This data set lists the density of states near the Fermi level and Fermi velocity of 11 crystals with the bcc structure, all calculated with WC in FLEUR MaX-R8.1. The geometries come from an earlier relaxation with PBEsol and were kept as they were for the present calculations.

| crystal | DOS within 0.2 eV of the Fermi level (states/eV per atom) | mean Fermi velocity (×10⁵ m/s) |
|---|---|---|
| Pb | 0.6 | 13.44 |
| V | 1.7 | 4.09 |
| Tl | 0.4 | 12.87 |
| K | 0.7 | 8.38 |
| Au | 0.3 | 14.04 |
| Mo | 0.6 | 8.10 |
| Nb | 1.5 | 5.70 |
| Bi | 0.6 | 13.71 |
| Rb | 0.9 | 7.31 |
| Cr | 0.7 | 5.45 |
| Sb | 0.6 | 14.49 |

In general, the density of states near the Fermi level runs against the Fermi velocity: where the Fermi velocity is higher, the density of states near the Fermi level is usually lower. Set against Tl, Sb breaks the pattern: with 14.49 ×10⁵ m/s its Fermi velocity is higher than the 12.87 ×10⁵ m/s of Tl, but with 0.6 states/eV per atom its density of states near the Fermi level is higher than the 0.4 states/eV per atom of Tl. The Fermi velocity ranges from 4.09 ×10⁵ m/s for V up to 14.49 ×10⁵ m/s for Sb.